The workflow computed defect formation energy, maximum shift of a host atom and outward shift of the neighbours for 6 silicon vacancies. It used LDA as the method and SIESTA 5.4.2 as the program. The results are collected in the following table.

```
crystal  crystal structure                                       defect  defect formation energy (eV)  max. shift of a host atom (Å)  mean outward shift of neighbours (Å)
SiC                   P3m1   Si vacancy (site 5 of 5), cell of 39 atoms                           7.0                            0.3                                  0.24
HfPtSi        half-Heusler                 Si vacancy, cell of 23 atoms                           4.2                            0.1                                  0.07
SiO2              P4_2/mnm                 Si vacancy, cell of 23 atoms                           5.2                            0.1                                  0.09
Si3N4                I-43d                 Si vacancy, cell of 27 atoms                           7.6                            0.1                                  0.10
Si3SnO8               Cmmm   Si vacancy (site 1 of 2), cell of 23 atoms                          13.7                            0.2                                  0.13
Si7Sn                P-43m  Si vacancy (next to 4 Si), cell of 31 atoms                           2.6                            0.5                                 -0.29
```

- The largest outward shift of the neighbours in the table is that of the Si vacancy in SiC, 0.24 Å. The smallest is that of the Si vacancy in Si7Sn, -0.29 Å.
- Sorting by defect formation energy gives a rough picture of the outward shift of the neighbours. Crystals with a higher defect formation energy mostly also have a larger outward shift of the neighbours.
- The Si vacancy in Si3N4 and the Si vacancy in SiC are an example of an exception. Although the defect formation energy of the Si vacancy in Si3N4 is higher, at 7.6 eV against 7.0 eV, its outward shift of the neighbours is smaller, at 0.10 Å against 0.24 Å.

All defects are treated as neutral. The defect energies assume that atoms are exchanged with the pure elements.